Degree of spin polarisation near the Fermi level and density of states near the Fermi level of crystals that contain tin

Each of the 8 crystals that contain tin in the table was calculated with PBE+D3(BJ) using GPAW, and the columns give their degree of spin polarisation near the Fermi level and density of states near the Fermi level.

<table>
<tr><th>crystal</th><th>degree of spin polarisation (%)</th><th>DOS within 0.2 eV of the Fermi level (states/eV per atom)</th></tr>
<tr><td>VSnTe4 (P2/m)</td><td>27.2</td><td>0.7</td></tr>
<tr><td>VSnTe4 (P-3m1)</td><td>59.3</td><td>0.7</td></tr>
<tr><td>VSnSe4 (C2/m)</td><td>41.8</td><td>0.6</td></tr>
<tr><td>VSnSe3S (Pm)</td><td>52.5</td><td>0.5</td></tr>
<tr><td>VSnSe3S (Cm)</td><td>36.8</td><td>0.5</td></tr>
<tr><td>VSnSe2S2 (P3m1)</td><td>75.0</td><td>0.4</td></tr>
<tr><td>Al2CuSnO6 (P-3m1)</td><td>90.9</td><td>0.3</td></tr>
<tr><td>VSn2Se2S4 (P3m1)</td><td>79.8</td><td>0.3</td></tr>
</table>

The mean density of states near the Fermi level is 0.4 states/eV per atom for the 4 crystals that contain sulfur and 0.6 states/eV per atom for all other crystals in the table. On the whole, the density of states near the Fermi level is lower where the degree of spin polarisation near the Fermi level is higher. VSnTe4 (P-3m1) and VSnSe3S (Cm) go against this trend. VSnTe4 (P-3m1) has the higher degree of spin polarisation near the Fermi level of the two (59.3 % against 36.8 %), yet its density of states near the Fermi level, 0.7 states/eV per atom, is higher than that of VSnSe3S (Cm), 0.5 states/eV per atom.